The electron affinity, minimum direct gap and ionisation energy of films that contain oxygen

The table lists the electron affinity, minimum direct gap and ionisation energy of 9 films that contain oxygen, calculated with LDA in CP2K. Before these calculations, the structures had been relaxed using PBE.

| crystal | crystal structure | film | electron affinity (eV) | minimum direct gap (eV) | ionisation energy (eV) |
|---|---|---|---|---|---|
| Cu3AgO2(0001) | R-3m | 9.4 Å | 5.04 | 0.917 | 5.896 |
| MgZnCdO3(11-20) | P3m1 | 4.7 Å | 4.73 | 1.018 | 5.718 |
| ScInCdO4(11-20) | R3m | 3.5 Å | 4.65 | 1.730 | 6.377 |
| TiO2(100) | P4_2/mnm | 11.6 Å | 6.01 | 1.901 | 7.912 |
| MgZnO2(001) | I4_1/amd | 4.3 Å | 3.94 | 2.473 | 5.034 |
| Al2O3(001) | C2/m | 11.0 Å | 4.29 | 2.583 | 6.877 |
| ScInO3(0001) | R-3 | 19.4 Å | 3.82 | 2.711 | 6.533 |
| ZrO2(001) | I4_1/amd | 10.8 Å | 3.32 | 3.097 | 6.280 |
| SiO2(010) | Pna2_1 | 17.8 Å | 4.09 | 4.349 | 8.406 |

A larger minimum direct gap tends to go with a smaller electron affinity, although not in every case. One departure from the trend concerns TiO2(100) and MgZnCdO3(11-20). The minimum direct gap is 1.901 eV for TiO2(100) and 1.018 eV for MgZnCdO3(11-20), while the electron affinity is 6.01 eV and 4.73 eV respectively, so the electron affinity of TiO2(100) is larger. Among the crystals listed, TiO2(100) has the largest electron affinity, at 6.01 eV, and ZrO2(001) the smallest electron affinity, at 3.32 eV.